For 7 crystals of four elements I computed the densities of states near the Fermi level with RPBE+D3 in GPAW, and the results are collected in the table below. Before these calculations, all structures had been relaxed with PBEsol. The mean atomic mass is included for reference and follows from the formula, not from any calculation.

| crystal | structure | mean atomic mass (u) | DOS within 0.2 eV of the Fermi level (states/eV per atom) |
|---|---|---|---|
| AlSbAsN | R3m | 59 | 0.06 |
| GaInAsN | P3m1 | 68 | 0.10 |
| Ga2InSbN2 | Imm2 | 67 | 0.18 |
| GaInSbN | P3m1 | 80 | 0.20 |
| AlInSbN | R3m | 69 | 0.24 |
| InCuTeO | Pmm2 | 80 | 0.31 |
| SrAl2PbO6 | P4/mmm | 44 | 0.55 |

The mean atomic mass does not follow the density of states near the Fermi level in any clear way in this set. Looking at the density of states near the Fermi level, the extremes are SrAl2PbO6 at 0.55 states/eV per atom and AlSbAsN at 0.06 states/eV per atom. Averaged over the 4 entries that contain antimony, the density of states near the Fermi level is 0.17 states/eV per atom, while the remaining crystals average 0.32 states/eV per atom.